Using VASP with PBEsol, we obtained the change in volume per atom, distance to the site's neighbours and density of states near the Fermi level of 12 point defects in crystals that contain aluminium, listed in the table below.

| crystal | crystal structure | defect | change in volume (%) | mean distance to neighbours (Å) | DOS within 0.4 eV of the Fermi level (states/eV per atom) |
|---|---|---|---|---|---|
| ZnAlCu12Bi2 | P-6m2 | 25% Pb | −0.542 | 2.7292 | 0.305 |
| NbAlMo2 | Ama2 | 12.5% Ti | −0.419 | 2.8928 | 0.673 |
| Al2Fe3Cu3 | R-3m | 8.33% Co | −0.327 | 2.6475 | 0.818 |
| TiAl4Ag2Mo | P4/mmm | W-doped, cell of 32 atoms | 0.214 | 2.6724 | 0.653 |
| AlBP2 | C2/m | 12.5% Ge | 0.800 | 2.0386 | 0.088 |
| AlNi | CsCl type | Mg-doped, cell of 32 atoms | 0.890 | 2.5448 | 0.449 |
| LuAl3 | P6_3/mmc | Cd-doped, cell of 24 atoms | 1.068 | 2.9722 | 0.381 |
| LiAl2Pd | Heusler | Ag-doped, cell of 32 atoms | 1.081 | 2.6638 | 0.214 |
| AlNi4As3 | P-6m2 | Hg-doped, cell of 32 atoms | 1.586 | 2.5502 | 0.540 |
| Al3Cu | C2/m | Sn-doped, cell of 36 atoms | 2.496 | 2.8958 | 0.343 |
| AlFe3 | Cu3Au type | 16.7% Pd | 4.657 | 2.5872 | 0.721 |
| Al2Cu4Pt | R3m | 25% Cd | 10.736 | 2.8988 | 0.363 |

The change in volume per atom and the distance to the site's neighbours show no clear relation in this table. The distance to the site's neighbours spans from 2.0386 Å for AlBP2 with 12.5% Ge to 2.9722 Å for Cd-doped LuAl3.